The table lists the bulk modulus and effective hole mass of 10 crystals of three elements, calculated with PBEsol in Quantum ESPRESSO.

```
crystal                bulk modulus (GPa)  hole mass (mₑ)
LiNbS3 (R-3)                         40.5             0.8
B4PN3 (P-43m)                       288.3             0.4
Al2CO (P-4m2)                       155.3             0.7
Al3GaSb4 (P-4m2)                     53.7             0.1
GaInN2 (I-42d)                      160.6             0.2
KYSe2 (R-3m)                         38.9             0.4
ZrRuTe (half-Heusler)               156.6             0.7
YAgS2 (P3m1)                         72.8             0.6
Sr3PbS4 (Pm-3m)                      55.3             0.1
CuAg3I4 (P-43m)                      37.9             0.4
```

No clear relation between the bulk modulus and the effective hole mass is apparent in this table. Among the listed crystals, the bulk modulus is highest for B4PN3 (288.3 GPa) and lowest for CuAg3I4 (37.9 GPa).